Here we collect 6 crystals of space group I4/mmm and their volume per atom, maximum atomic spin moment and formation energy. Every value was calculated with PBE+U, using VASP.

```json
[
  {"crystal": "SrCa4Fe2O8", "volume per atom (Å³)": 13.2, "max. spin moment of an atom (μB)": 3.00, "formation energy (eV/atom)": -2.65},
  {"crystal": "K3CoF6", "volume per atom (Å³)": 17.4, "max. spin moment of an atom (μB)": 3.27, "formation energy (eV/atom)": -2.75},
  {"crystal": "CsRb2Mn2F7", "volume per atom (Å³)": 18.0, "max. spin moment of an atom (μB)": 4.66, "formation energy (eV/atom)": -3.00},
  {"crystal": "Rb3CoF6", "volume per atom (Å³)": 19.3, "max. spin moment of an atom (μB)": 3.27, "formation energy (eV/atom)": -2.74},
  {"crystal": "Cs3CoF6", "volume per atom (Å³)": 21.8, "max. spin moment of an atom (μB)": 3.27, "formation energy (eV/atom)": -2.74},
  {"crystal": "GdIn7Ni2", "volume per atom (Å³)": 22.2, "max. spin moment of an atom (μB)": 6.95, "formation energy (eV/atom)": -0.26}
]
```

- On the whole, the maximum atomic spin moment and the volume per atom go up together: a larger maximum atomic spin moment tends to come with a larger volume per atom.
- The trend breaks for CsRb2Mn2F7 and Cs3CoF6. CsRb2Mn2F7 has a maximum atomic spin moment of 4.66 μB and Cs3CoF6 one of 3.27 μB, yet the volume per atom is 18.0 Å³ for CsRb2Mn2F7 and 21.8 Å³ for Cs3CoF6, so smaller for CsRb2Mn2F7.
- The largest volume per atom in the table belongs to GdIn7Ni2 (22.2 Å³), the smallest volume per atom to SrCa4Fe2O8 (13.2 Å³).
- In the series K3CoF6 17.4 Å³, Rb3CoF6 19.3 Å³, Cs3CoF6 21.8 Å³, only one element changes, moving down a group, and the volume per atom goes up every time.